Computed shear modulus, bulk modulus, Debye temperature and mean nearest-neighbour distance for crystals that contain silver

The shear modulus, bulk modulus, Debye temperature and mean nearest-neighbour distance shown here for 16 crystals that contain silver were not measured but calculated, with r2SCAN as implemented in the unnamed code.

| crystal | shear modulus (GPa) | bulk modulus (GPa) | elastic Debye temperature (K) | mean nearest-neighbour distance (Å) |
|---|---|---|---|---|
| K2InAgCl6 (Fm-3m) | 10.3 | 31.6 | 202 | 2.7624 |
| InAgTeSe (Pmm2) | 13.6 | 46.0 | 164 | 2.6840 |
| Ba2NaCu2AgO4 (P-1) | 14.6 | 46.0 | 208 | 2.0391 |
| CaAg (CsCl type) | 16.7 | 39.9 | 210 | 3.1848 |
| Ga2Ag2TeSe3 (Fmm2) | 17.5 | 53.5 | 197 | 2.5148 |
| LiAgO (I4/mmm) | 25.4 | 73.3 | 305 | 1.9757 |
| ZrAg (P4/mmm) | 26.4 | 107.1 | 221 | 3.0052 |
| AlAg (R-3m) | 28.2 | 102.0 | 269 | 2.7902 |
| Ba2AgSbO6 (I4/m) | 43.3 | 112.6 | 344 | 2.1561 |
| Al3Ag (P4/mmm) | 47.5 | 97.8 | 411 | 2.8359 |
| GaAgPtRu (F-43m) | 47.5 | 198.5 | 260 | 2.6851 |
| YAgGe (P-62m) | 56.6 | 90.7 | 337 | 2.8081 |
| AgMo3 (Pm-3n) | 57.1 | 237.6 | 314 | 2.5823 |
| YAgSi (P-62m) | 59.5 | 94.3 | 376 | 2.7778 |
| AgIr2W (P4/mmm) | 99.5 | 231.2 | 313 | 2.7121 |
| AgIrW2 (Pmm2) | 122.7 | 285.2 | 349 | 2.7576 |

The Debye temperature was highest for Al3Ag, at 411 K, and lowest for InAgTeSe, at 164 K. The shear modulus and the Debye temperature tended to rise together: where the shear modulus was higher, the Debye temperature was usually higher as well. An exception to this tendency was AgIr2W: its shear modulus was higher than that of Al3Ag (99.5 GPa against 47.5 GPa), yet its Debye temperature was lower (313 K against 411 K).